Below are calculated minimum direct gaps for 12 crystals that contain silicon. The method throughout is optB88-vdW, and the code is CP2K 2026.2. We did not relax the structures again here. They come from an earlier relaxation with PBEsol. The mean atomic mass column is taken from the formula, not from any of the runs.

```
crystal	structure	mean atomic mass (u)	minimum direct gap (eV)
HfSiC2	R3m	58	1.31
Si4Sn	R3m	46	0.33
FeSi	P2_13	42	0.22
In2Si2O7	C2/m	36	2.90
CrSi2	P6_422	36	0.62
ZrSiC2	P3m1	36	0.77
ZrSiC2	R3m	36	1.02
Si3Ge3N8	P3	30	3.52
Si4SnC5	P3m1	29	2.54
TiSiC2	R3m	25	1.39
Al2Si2O7	C2/c	20	5.30
SiC	R3m	20	3.17
```

No crystal in the table has a minimum direct gap above that of Al2Si2O7 (5.30 eV) or below that of FeSi (0.22 eV). On the whole, the minimum direct gap goes down as the mean atomic mass goes up. Expect some exceptions. Take HfSiC2 (mean atomic mass 58 u, minimum direct gap 1.31 eV) and CrSi2 (mean atomic mass 36 u, minimum direct gap 0.62 eV). The first has the higher mean atomic mass, but its minimum direct gap is larger, which goes against the trend. In2Si2O7 and TiSiC2 likewise do not follow the tendency. Although In2Si2O7 has the higher mean atomic mass of the two (36 u versus 25 u), In2Si2O7 has a larger minimum direct gap, with 2.90 eV versus 1.39 eV for TiSiC2. Do not expect a clean trend down the group here: in TiSiC2 1.39 eV, ZrSiC2 (R3m) 1.02 eV, HfSiC2 1.31 eV the minimum direct gap neither rises nor falls throughout.